Computed maximum atomic spin moment, distance to the site's neighbours, maximum gap near the Fermi level and change in volume per atom of point defects in crystals that contain silicon

For 8 point defects in crystals that contain silicon, the table gives the maximum atomic spin moment, distance to the site's neighbours, maximum gap near the Fermi level and change in volume per atom. The values come from calculations with PBEsol, carried out in the unnamed plane-wave code.

```
crystal      crystal structure                      defect  max. spin moment of an atom (μB)  mean distance to neighbours (Å)  max. gap near the Fermi level (eV)  change in volume (%)
CaFe2Si4O12                 C2   F-doped, cell of 38 atoms                             3.687                           1.6367                                0.79                  1.00
Ni2SiO4                 spinel  Nb-doped, cell of 28 atoms                             1.518                           1.8720                                0.71                  4.20
TiSiO4                      P2   F-doped, cell of 36 atoms                             0.296                           1.9282                                3.79                  0.98
ZrSiO4                  I4_1/a  Sb-doped, cell of 48 atoms                             0.173                           1.9662                                2.29                  2.90
Si3N4                     P31c  Ag-doped, cell of 56 atoms                             0.221                           2.0420                                3.30                  1.57
MgSiN2                  Pna2_1                    3.12% Se                             0.083                           2.3297                                2.75                  2.82
SiC                        R3m                    14.3% Bi                             0.413                           2.4288                                0.51                 14.43
Si2N2O                  Cmc2_1                    8.33% Sb                             0.290                           2.4378                                2.71                  1.85
```

On the whole, the crystals with the larger maximum gap near the Fermi level are those with the smaller change in volume per atom. MgSiN2 with 3.12% Se and F-doped CaFe2Si4O12 form an exception. The maximum gap near the Fermi level of MgSiN2 with 3.12% Se (2.75 eV) is larger than that of F-doped CaFe2Si4O12 (0.79 eV). Even so, the change in volume per atom of MgSiN2 with 3.12% Se (2.82 %) is larger than that of F-doped CaFe2Si4O12 (1.00 %).

At 3.79 eV, the maximum gap near the Fermi level of F-doped TiSiO4 is the largest in the table. At the other end stands SiC with 14.3% Bi, with 0.51 eV. Of the crystals in the table, 3 contain nitrogen. Their maximum gap near the Fermi level averages 2.92 eV, against 1.62 eV for the others.